The table lists maximum gap near the Fermi level, distance to the site's neighbours and change in volume per atom for 18 point defects in crystals that contain silicon, all calculated with r2SCAN in the unnamed plane-wave code.

```
crystal,crystal structure,defect,max. gap near the Fermi level (eV),mean distance to neighbours (Å),change in volume (%)
Ag2HgSiSe2S2,C2,"O-doped, cell of 32 atoms",0.6,1.5918,-2.3
Si,diamond,3.12% P,0.8,2.3382,-0.9
SiGe,wurtzite,"P-doped, cell of 36 atoms",0.4,2.3510,-0.8
Si7Ge3,Imm2,16.7% As,0.6,2.4499,-0.4
Si3GeO8,Immm,"Al-doped, cell of 48 atoms",5.1,1.8602,-0.3
RuSi,P2_13,"Os-doped, cell of 32 atoms",0.3,2.7003,0.2
ZnSiN2,I-42d,"Mg-doped, cell of 40 atoms",3.8,2.0571,0.3
SiSn,R3m,"Ge-doped, cell of 30 atoms",0.6,2.6418,0.4
ScInSi2O7,C2,"Sn-doped, cell of 44 atoms",2.5,2.2501,0.5
Si3As4,P31c,"Al-doped, cell of 28 atoms",0.4,2.4542,0.5
ZnAg2SiTe4,I-4,"I-doped, cell of 40 atoms",0.4,2.9206,1.2
AlSiP3,Pnma,"Sb-doped, cell of 40 atoms",0.4,2.5217,1.6
BeAg2SiS4,I-4,"Sn-doped, cell of 40 atoms",2.2,2.4047,2.1
Mg2SiO4,spinel,"Sn-doped, cell of 56 atoms",4.8,1.9481,2.6
ZnAg2SiO4,Pc,"S-doped, cell of 32 atoms",0.7,2.1469,2.9
Sr3SiO,Pnma,"S-doped, cell of 40 atoms",0.8,2.8075,4.1
SiGeO4,P2_1/c,16.7% Sb,2.7,2.0295,5.6
Ca3SiO,Imma,"P-doped, cell of 30 atoms",0.5,2.5979,7.1
```

As a rule, a larger distance to the site's neighbours goes with a smaller maximum gap near the Fermi level in this table. Against the trend, the maximum gap near the Fermi level of S-doped Sr3SiO (0.8 eV) is larger than that of P-doped SiGe (0.4 eV), even though the distance to the site's neighbours of S-doped Sr3SiO is larger, 2.8075 Å against 2.3510 Å. Likewise, Sn-doped ScInSi2O7 has a larger distance to the site's neighbours than O-doped Ag2HgSiSe2S2 (2.2501 Å vs. 1.5918 Å), and still the maximum gap near the Fermi level of Sn-doped ScInSi2O7, 2.5 eV, is larger than that of O-doped Ag2HgSiSe2S2, 0.6 eV. Al-doped Si3GeO8 shows the largest maximum gap near the Fermi level here (5.1 eV), Os-doped RuSi the smallest (0.3 eV).